We calculated the elastic constant C33, density, elastic constant C13 and shear modulus of 11 crystals of space group R3m with PET-MAD-S 1.6, using UPET, and collect the results in the table below. Whether all of these crystals can actually be made is not something these calculations can show, and some are known only on paper.

| crystal | C33 (GPa) | density (g/cm³) | C13 (GPa) | shear modulus (GPa) |
|---|---|---|---|---|
| Al8Bi4As3P | 115.8 | 5.019 | 30.11 | 30 |
| In5As3P2 | 108.0 | 5.233 | 35.52 | 26 |
| Ga3In2P5 | 152.3 | 4.402 | 35.69 | 41 |
| Ga5As2P3 | 151.1 | 4.628 | 32.35 | 46 |
| Ga4InSb3As2 | 110.1 | 5.462 | 27.42 | 30 |
| ZnAlInS4 | 100.5 | 3.894 | 65.28 | 25 |
| LuCuPF | 156.3 | 7.910 | 52.33 | 54 |
| CdZnS2 | 118.6 | 4.492 | 45.35 | 22 |
| PdPtTe2 | 48.1 | 9.779 | 28.88 | 20 |
| Si7SnC8 | 486.2 | 3.862 | 57.91 | 155 |
| SrLi4TeC | 77.1 | 3.351 | 4.82 | 21 |

Among the crystals considered, PdPtTe2 has the highest density (9.779 g/cm³), whereas SrLi4TeC has the lowest density (3.351 g/cm³). The density and the elastic constant C13 vary largely independently of one another in the present data.